**Crystals of space group P3m1, calculated formation energy and Fermi velocity**

Below are calculated values of the formation energy and Fermi velocity for 12 crystals of space group P3m1. The method throughout was PBE, run in GPAW 26.7.0. No calculation was needed for the mean atomic mass, which is fixed by the formula.

```
crystal,formation energy (eV/atom),mean Fermi velocity (×10⁵ m/s),mean atomic mass (u)
MnZnTeSe,-0.202,3.62,81.72
Ge3Pb,0.196,4.15,106.27
SiSn2Pb,0.232,4.21,118.18
Hg2SbBr,-0.131,6.70,150.71
ZnSiSb2,0.103,3.83,84.25
InAgTeO,-0.392,4.62,91.57
Ag2AuSn,0.059,10.78,132.85
HfNbN2,-0.952,2.78,74.85
TiCrN2,-0.820,3.35,31.97
AlNiPt,-0.426,4.44,93.58
MnRhBiAs,-0.072,4.31,110.44
NbCrC,-0.273,3.68,52.30
```

The Fermi velocity is highest for Ag2AuSn (10.78 ×10⁵ m/s) and lowest for HfNbN2 (2.78 ×10⁵ m/s). Taken across the table, the crystals with the higher Fermi velocity mostly show the higher mean atomic mass too. It does not hold for InAgTeO against SiSn2Pb: Fermi velocity 4.62 ×10⁵ m/s against 4.21 ×10⁵ m/s, but mean atomic mass 91.57 u against 118.18 u, so the mean atomic mass of InAgTeO is lower.

A caution: some of these crystals exist only on paper, and calculations like these cannot show whether they can be made.